Calculated maximum shift of a host atom and outward shift of the neighbours of point defects in crystals that contain sulfur

For 6 point defects in crystals that contain sulfur, the maximum shift of a host atom and outward shift of the neighbours listed here were obtained from calculations with CHGNet 0.3.0, carried out in the chgnet package.

```
crystal	crystal structure	defect	max. shift of a host atom (Å)	mean outward shift of neighbours (Å)
Zn2Cd4Se5S	P3m1	Se vacancy (site 3 of 5), cell of 35 atoms	0.21	0.04
ZnS	R3m	Zn vacancy (site 3 of 5), cell of 29 atoms	0.11	0.07
ZnCd3SeS3	R3m	Se-on-S antisite, cell of 32 atoms	0.13	0.10
Mg2Zn3S5	R3m	S vacancy (site 2 of 5), cell of 29 atoms	0.35	0.12
Rb2S	antifluorite	Rb vacancy, cell of 23 atoms	0.28	0.13
TaMoSe2S2	–	Mo-on-Se antisite, sheet, cell of 36 atoms	0.94	0.37
```

The values of maximum shift of a host atom lie between 0.11 Å, found for the Zn vacancy in ZnS, and 0.94 Å, found for the Mo-on-Se antisite in TaMoSe2S2. The outward shift of the neighbours generally increases with the maximum shift of a host atom. Where the maximum shift of a host atom is larger, the outward shift of the neighbours is for the most part larger too. The tendency does not hold for the Se vacancy in Zn2Cd4Se5S and the Zn vacancy in ZnS. With a maximum shift of a host atom of 0.21 Å, the Se vacancy in Zn2Cd4Se5S lies above the Zn vacancy in ZnS at 0.11 Å, yet the outward shift of the neighbours of the Se vacancy in Zn2Cd4Se5S is smaller, with 0.04 Å against 0.07 Å.